Listed below are 6 crystals of space group C2/m with their volume per atom, maximum zone-centre phonon frequency without LO shift and minimum optical phonon frequency. These are calculated values, obtained with PET-MAD-S 1.6 in UPET.

| crystal | volume per atom (Å³) | max. phonon at Γ, no LO shift (cm⁻¹) | min. optical phonon at Γ (cm⁻¹) |
|---|---|---|---|
| Nb3CN2 | 11.0 | 615 | −89 |
| ZrTiNb2N4 | 10.9 | 585 | 59 |
| NaCo2AgO4 | 9.9 | 579 | 58 |
| Zr2Hf3N5 | 11.9 | 507 | 104 |
| In2S3 | 23.8 | 361 | −60 |
| Cd5HgTe6 | 29.6 | 180 | −63 |

The volume per atom is largest for Cd5HgTe6 and smallest for NaCo2AgO4, at 29.6 Å³ and 9.9 Å³. The volume per atom and the maximum zone-centre phonon frequency without LO shift tend to move in opposite directions: crystals with a larger volume per atom mostly show a lower maximum zone-centre phonon frequency without LO shift. This does not hold for Nb3CN2 and NaCo2AgO4. The volume per atom of Nb3CN2 is larger, at 11.0 Å³ against 9.9 Å³, but its maximum zone-centre phonon frequency without LO shift is higher, at 615 cm⁻¹ against 579 cm⁻¹. Averaged over the 3 crystals that contain nitrogen, the volume per atom is 11.3 Å³. For the remaining crystals it is 21.1 Å³.

Regarding the phonon frequencies listed in the table, please read any negative entry as an imaginary frequency. Such a mode means the structure, as given, is not stable.